Calculations with PBE in GPAW with local orbitals have given us the effective electron mass and band gap of 6 single layers, which are set out in the table below. All calculations start from structures that had previously been relaxed with r2SCAN.

| crystal | electron mass (mₑ) | band gap (eV) |
|---|---|---|
| In2BrCl | 0.36 | 2.522 |
| W2TeSe3 | 0.38 | 1.393 |
| WMoTeSe3 | 0.46 | 1.364 |
| W3MoTe2Se6 | 0.43 | 1.321 |
| Mo2TeSe3 | 0.57 | 1.284 |
| WMo3Te2Se6 | 0.51 | 1.269 |

The table suggests that a larger effective electron mass goes, more often than not, with a smaller band gap. This tendency does not hold everywhere. WMoTeSe3 has a larger effective electron mass than W3MoTe2Se6 (0.46 mₑ against 0.43 mₑ), yet its band gap of 1.364 eV is larger than the 1.321 eV of W3MoTe2Se6. The band gap ranges from 1.269 eV for WMo3Te2Se6 up to 2.522 eV for In2BrCl.